### Calculated substitution energy, distance to the site's neighbours and change in volume per atom, zinc-doped crystals that contain platinum

For 10 zinc-doped crystals that contain platinum, the substitution energy, distance to the site's neighbours and change in volume per atom were calculated with PET-OMat-S in UPET 0.3.1 and collected in the table below.

| crystal | crystal structure | defect | substitution energy (eV) | mean distance to neighbours (Å) | change in volume (%) |
|---|---|---|---|---|---|
| Pt2MoSi3 | Pmc2_1 | Zn-doped, cell of 24 atoms | 0.7 | 2.65 | 0.2 |
| Mg2TaPt3 | P4/mmm | Zn-doped, cell of 24 atoms | 0.4 | 2.81 | -0.8 |
| Pt4SiGe | C2/m | Zn-doped, cell of 24 atoms | 0.9 | 2.56 | 0.2 |
| InPt5P | P4/mmm | Zn-doped, cell of 28 atoms | 0.1 | 2.83 | -1.2 |
| Ni3Pt | Cu3Au type | Zn-doped, cell of 32 atoms | -0.2 | 2.55 | -0.8 |
| Co2PdPtSi4 | Pm | Zn-doped, cell of 32 atoms | 2.1 | 2.60 | 1.4 |
| TiPt3Si4 | Pm | Zn-doped, cell of 32 atoms | 0.4 | 2.69 | 0.3 |
| LiPt2Sn | P6_3/mmc | Zn-doped, cell of 32 atoms | 0.5 | 3.09 | 0.1 |
| Pt2SiGe | Pmc2_1 | Zn-doped, cell of 32 atoms | 0.0 | 2.74 | 0.1 |
| NiPtSi2 | Pmn2_1 | Zn-doped, cell of 32 atoms | 1.7 | 2.68 | 1.5 |

The highest substitution energy in the table belonged to Zn-doped Co2PdPtSi4 (2.1 eV), the lowest to Zn-doped Ni3Pt (-0.2 eV). In most pairs of crystals, the one with the larger change in volume per atom also had the higher substitution energy. An example that did not follow was Zn-doped Pt2SiGe against Zn-doped Mg2TaPt3. The change in volume per atom was 0.1 % for Zn-doped Pt2SiGe and -0.8 % for Zn-doped Mg2TaPt3, yet the substitution energy of Zn-doped Pt2SiGe (0.0 eV) was lower than that of Zn-doped Mg2TaPt3 (0.4 eV). The 6 crystals that contain silicon averaged 1.0 eV in substitution energy, while all other crystals averaged 0.2 eV. Defect energies were computed for neutral defects, with atoms exchanged with the pure elements.